The band gap, density and volume per atom of 9 crystals that contain oxygen were calculated with PBE+U in the unnamed plane-wave code and are listed below. The mean atomic mass follows directly from the formula and was not calculated.

```json
[
  {"crystal": "ZrSiO4 (F-43m)", "band gap (eV)": 4.89, "mean atomic mass (u)": 30.6, "density (g/cm³)": 2.137, "volume per atom (Å³)": 23.74},
  {"crystal": "TiSiO4 (P4_122)", "band gap (eV)": 3.76, "mean atomic mass (u)": 23.3, "density (g/cm³)": 1.857, "volume per atom (Å³)": 20.86},
  {"crystal": "Si2SnO6 (C222)", "band gap (eV)": 3.20, "mean atomic mass (u)": 30.1, "density (g/cm³)": 3.023, "volume per atom (Å³)": 16.53},
  {"crystal": "SrCeO3 (P3m1)", "band gap (eV)": 2.18, "mean atomic mass (u)": 55.1, "density (g/cm³)": 5.824, "volume per atom (Å³)": 15.72},
  {"crystal": "MgV2O6 (Amm2)", "band gap (eV)": 2.32, "mean atomic mass (u)": 24.7, "density (g/cm³)": 2.658, "volume per atom (Å³)": 15.42},
  {"crystal": "Cu2SeO (P-6m2)", "band gap (eV)": 0.00, "mean atomic mass (u)": 55.5, "density (g/cm³)": 6.862, "volume per atom (Å³)": 13.43},
  {"crystal": "TaNbO4 (Cmmm)", "band gap (eV)": 0.00, "mean atomic mass (u)": 56.3, "density (g/cm³)": 7.791, "volume per atom (Å³)": 12.00},
  {"crystal": "CaZnC2O6 (R-3)", "band gap (eV)": 4.04, "mean atomic mass (u)": 22.5, "density (g/cm³)": 3.355, "volume per atom (Å³)": 11.16},
  {"crystal": "Li3In2CoO6 (C2/m)", "band gap (eV)": 2.92, "mean atomic mass (u)": 33.8, "density (g/cm³)": 5.414, "volume per atom (Å³)": 10.36}
]
```

Density and volume per atom mostly run opposite: a higher density usually means a smaller volume per atom. Counterexample: SrCeO3 and CaZnC2O6. Density: 5.824 g/cm³ and 3.355 g/cm³. Volume per atom: 15.72 Å³ and 11.16 Å³. So SrCeO3 has the higher density and yet the larger volume per atom. Although the volume per atom of SrCeO3 exceeds that of CaZnC2O6, SrCeO3 is denser. Its mean atomic mass is 55.1 u, compared with 22.5 u for CaZnC2O6, and this difference more than compensates for the larger volume. The tendency fails for Cu2SeO and Li3In2CoO6 too: with 6.862 g/cm³ against 5.414 g/cm³, Cu2SeO has the higher density, but with 13.43 Å³ against 10.36 Å³, its volume per atom is larger than that of Li3In2CoO6. Density is mean atomic mass over volume per atom. For Cu2SeO the numerator is 55.5 u, for Li3In2CoO6 it is 33.8 u, and this difference outweighs the larger volume per atom of Cu2SeO. Hence Cu2SeO is denser than Li3In2CoO6.